Table of band gap and formation energy for crystals of space group R3m that contain bromine

This table holds calculated values, not measured ones: the band gap and formation energy of 6 crystals of space group R3m that contain bromine, obtained with PBEsol in SIESTA 5.4.2. Unlike the other columns, the mean atomic mass follows from the formula alone.

```
crystal      band gap (eV)  formation energy (eV/atom)  mean atomic mass (u)
Fe2AsBr              0.000                      0.2784                 66.63
TlSbPBr              0.000                     −0.3212                109.25
NiAgPBr              0.000                     −0.1488                 69.36
Cs2TiBr3Cl3          1.623                     −1.9664                 73.31
Li3Ag2BrCl4          1.960                     −1.2983                 45.83
RbBrO3               3.305                     −0.7034                 42.67
```

Crystals with a larger band gap mostly have a lower formation energy. The tendency does not hold for RbBrO3 and Cs2TiBr3Cl3. The band gap of RbBrO3 is 3.305 eV and that of Cs2TiBr3Cl3 is 1.623 eV, but the formation energy of RbBrO3, −0.7034 eV/atom, is higher than the −1.9664 eV/atom of Cs2TiBr3Cl3.